The following table gathers calculated values of the lattice parameter a and density for 10 crystals of space group P6_3/mmc that contain nitrogen. All of them come from PBE calculations carried out in SIESTA 5.4.2.

| crystal | a (Å) | density (g/cm³) |
|---|---|---|
| Ta2NbN3 | 2.9300 | 12.55 |
| WMoN2 | 2.8603 | 12.50 |
| HfMo2N3 | 2.9312 | 10.62 |
| RuMoN2 | 2.8876 | 9.25 |
| MoN | 2.8641 | 9.00 |
| ZrMoN2 | 2.9418 | 8.01 |
| MgMoN2 | 2.9333 | 6.20 |
| ScN | 3.7281 | 3.60 |
| AlN | 3.3259 | 3.39 |
| Li3N | 3.5967 | 1.62 |

Of the crystals in the table, ScN has the largest lattice parameter a, at 3.7281 Å, and WMoN2 the smallest, at 2.8603 Å. The lattice parameter a and the density broadly run against each other: where the lattice parameter a is larger, the density is usually lower. Compare Ta2NbN3 with MoN. Although Ta2NbN3 has the larger lattice parameter a (2.9300 Å versus 2.8641 Å), its density of 12.55 g/cm³ is higher than that of MoN, which is 9.00 g/cm³. Although Ta2NbN3 and MgMoN2 share nearly the same lattice parameter a (2.9300 Å versus 2.9333 Å), they differ clearly in density, at 12.55 g/cm³ and 6.20 g/cm³.